We calculated the maximum shift of a host atom and density of states near the Fermi level of 7 point defects in crystals that contain nitrogen with PBEsol, using the unnamed plane-wave code, and collected the results in the table below.

| crystal | crystal structure | defect | max. shift of a host atom (Å) | DOS within 0.4 eV of the Fermi level (states/eV per atom) |
|---|---|---|---|---|
| Hf3TiN4 | C2/m | N vacancy (site 4 of 5), cell of 47 atoms | 0.073 | 0.353 |
| ZrHfN2 | P-6m2 | N vacancy, cell of 47 atoms | 0.085 | 0.280 |
| NbMoN2 | P-6m2 | Nb vacancy, cell of 35 atoms | 0.093 | 0.358 |
| Ga2In2AsN3 | R3m | N vacancy (next to 1 Ga and 3 In), cell of 31 atoms | 0.111 | 0.141 |
| Hf2Ti2C3N | R-3m | Ti vacancy, cell of 31 atoms | 0.119 | 0.227 |
| Ta2CN | Cmc2_1 | Ta vacancy, cell of 31 atoms | 0.187 | 0.456 |
| HfN | NiAs type | C interstitial, cell of 37 atoms | 0.742 | 0.245 |

In this table there is no clear relation between the maximum shift of a host atom and the density of states near the Fermi level. The maximum shift of a host atom is largest for the C interstitial in HfN (0.742 Å) and smallest for the N vacancy in Hf3TiN4 (0.073 Å).